Here are distance to the site's neighbours and change in volume per atom for 8 point defects in crystals that contain oxygen. All values come from PBE calculations run in Quantum ESPRESSO.

| crystal | crystal structure | defect | mean distance to neighbours (Å) | change in volume (%) |
|---|---|---|---|---|
| CdO | rock salt | P-doped, cell of 32 atoms | 2.553 | 3.4 |
| MgZnO2 | P3m1 | Cl-doped, cell of 48 atoms | 2.454 | 3.5 |
| Cu5Ag3O4 | P2/m | Pb-doped, cell of 24 atoms | 2.442 | 2.9 |
| NiO | R-3m | Bi-doped, −3% biaxial strain in the (0001) plane, cell of 28 atoms | 2.325 | 5.1 |
| SnO2 | rutile | 6.25% F, +3% biaxial strain in the (001) plane | 2.271 | 1.7 |
| FeBO3 | R-3c | Mg-doped, cell of 40 atoms | 2.125 | 0.0 |
| AgO | P4_2/mmc | 25% B, −0.8% biaxial strain in the (001) plane | 2.115 | -0.2 |
| WMoO6 | P4/mmm | V-doped, cell of 32 atoms | 1.883 | -1.0 |

The distance to the site's neighbours runs from 1.883 Å for V-doped WMoO6 up to 2.553 Å for P-doped CdO. There is a general tendency for a larger distance to the site's neighbours to come with a larger change in volume per atom. Compare P-doped CdO with Bi-doped NiO: distance to the site's neighbours is 2.553 Å and 2.325 Å, change in volume per atom is 3.4 % and 5.1 %. So P-doped CdO has the larger distance to the site's neighbours but the smaller change in volume per atom.